**Computed Poisson's ratio and formation energy for a set of crystals that contain nitrogen**

This table contains calculated Poisson's ratio and formation energy for 12 crystals that contain nitrogen. Method: LDA. Code: VASP.

| crystal | structure | Poisson's ratio | formation energy (eV/atom) |
|---|---|---|---|
| Al3RhN | Pm-3m | 0.3623 | −0.6334 |
| InN | wurtzite | 0.3316 | −0.1975 |
| WN | WC type | 0.3054 | −0.5150 |
| Al2PN | P3m1 | 0.2946 | −0.8398 |
| RhRu3N | Pm-3m | 0.2898 | 0.1567 |
| AlBSbN | R3m | 0.2867 | −0.3316 |
| ZnSiN2 | P3m1 | 0.2832 | −0.8014 |
| AlGa2N3 | P3m1 | 0.2644 | −1.1176 |
| TaN | P-62m | 0.2569 | −1.5662 |
| ScInN2 | C2/m | 0.2568 | −1.1374 |
| Hf4C3N | Pm-3m | 0.1953 | −1.3844 |
| BN | zinc blende | 0.1255 | −1.6028 |

A higher formation energy mostly goes with a higher Poisson's ratio in these crystals. An exception is RhRu3N: its formation energy is higher than that of Al3RhN (0.1567 eV/atom against −0.6334 eV/atom), yet its Poisson's ratio is lower (0.2898 against 0.3623).

Comparison of AlBSbN with Al2PN gives a further exception. For formation energy, AlBSbN gives −0.3316 eV/atom and Al2PN gives −0.8398 eV/atom, so AlBSbN has the higher formation energy. For Poisson's ratio, AlBSbN gives 0.2867 and Al2PN gives 0.2946, so the Poisson's ratio of AlBSbN is lower. Of the crystals listed, Al3RhN has the highest Poisson's ratio (0.3623) and BN the lowest (0.1255).